### Worked example: energy above the bulk and mean nearest-neighbour distance of single layers

For this exercise we take 7 single layers and tabulate their energy above the bulk and mean nearest-neighbour distance. Every value was calculated with PET-OMat-S+D3(BJ), using UPET 0.3.1.

<table>
<tr><th>crystal</th><th>energy above the bulk (J/m²)</th><th>mean nearest-neighbour distance (Å)</th></tr>
<tr><td>WMoS4</td><td>0.5</td><td>2.404</td></tr>
<tr><td>Zn3CdCl8</td><td>0.2</td><td>2.500</td></tr>
<tr><td>HfNCl</td><td>0.2</td><td>2.280</td></tr>
<tr><td>WS3</td><td>0.4</td><td>2.230</td></tr>
<tr><td>Sb6Te8S</td><td>0.4</td><td>2.983</td></tr>
<tr><td>Zr2Se3S</td><td>0.4</td><td>2.623</td></tr>
<tr><td>Ga4Se3S</td><td>0.3</td><td>2.426</td></tr>
</table>

The largest mean nearest-neighbour distance in the table belongs to Sb6Te8S, at 2.983 Å, and the smallest to WS3, at 2.230 Å. Setting the energy above the bulk against the mean nearest-neighbour distance, we find no consistent pattern in these crystals.